Mean nearest-neighbour distance, density and formation energy of crystals that contain germanium

For 21 crystals that contain germanium, the mean nearest-neighbour distance, density and formation energy below were computed with r2SCAN+rVV10 using the unnamed code. The column of mean atomic mass is taken from the formula alone.

| crystal | mean nearest-neighbour distance (Å) | density (g/cm³) | mean atomic mass (u) | formation energy (eV/atom) |
|---|---|---|---|---|
| MgSiGe2O5 (P3m1) | 1.90 | 3.95 | 31 | −1.641 |
| Zr2GeSnO8 (I-4) | 1.92 | 6.36 | 42 | −2.844 |
| MgZrGe2O5 (P3m1) | 2.02 | 4.16 | 38 | −2.062 |
| TiGeO3 (cubic perovskite) | 2.08 | 4.92 | 34 | −2.166 |
| GeSnO2 (P4mm) | 2.11 | 6.04 | 56 | −1.262 |
| Co4SiGe (P-6m2) | 2.30 | 8.73 | 56 | −0.064 |
| Ta2Co4Si3Ge (Amm2) | 2.31 | 9.91 | 75 | −0.332 |
| Si2Ge (P3m1) | 2.37 | 3.43 | 43 | 0.011 |
| Pt2Ru2SiGe (R3m) | 2.43 | 12.53 | 116 | −0.344 |
| Si2GeSn (P31m) | 2.43 | 4.30 | 62 | 0.089 |
| Ge2SeS (P2_1/m) | 2.46 | 4.76 | 64 | −0.270 |
| Al3Ni4Ge (Im-3m) | 2.48 | 6.88 | 49 | −0.526 |
| Ge2SeS (Pmn2_1) | 2.48 | 4.73 | 64 | −0.268 |
| HfNiGe (P6_3mc) | 2.48 | 11.18 | 103 | −0.787 |
| GePbAs2 (R3m) | 2.50 | 5.89 | 107 | 0.074 |
| CuPdGe4 (R-3m) | 2.53 | 7.38 | 77 | 0.020 |
| ZrSiGe4Sn2 (Pm) | 2.54 | 5.00 | 81 | 0.183 |
| ZrCoSi2Ge2 (C2) | 2.57 | 6.42 | 59 | −0.001 |
| ZrRuSi2Ge2 (C2) | 2.62 | 7.15 | 66 | −0.251 |
| GeSnSe2 (P4mm) | 2.72 | 5.58 | 87 | −0.136 |
| YGa3GeTe7 (P3m1) | 2.83 | 6.13 | 105 | −0.455 |

Broadly, mean atomic mass and mean nearest-neighbour distance rise together, so a higher mean atomic mass usually means a larger mean nearest-neighbour distance. The trend fails for Pt2Ru2SiGe against ZrCoSi2Ge2. With the higher mean atomic mass (116 u against 59 u), Pt2Ru2SiGe has the smaller mean nearest-neighbour distance (2.43 Å against 2.57 Å).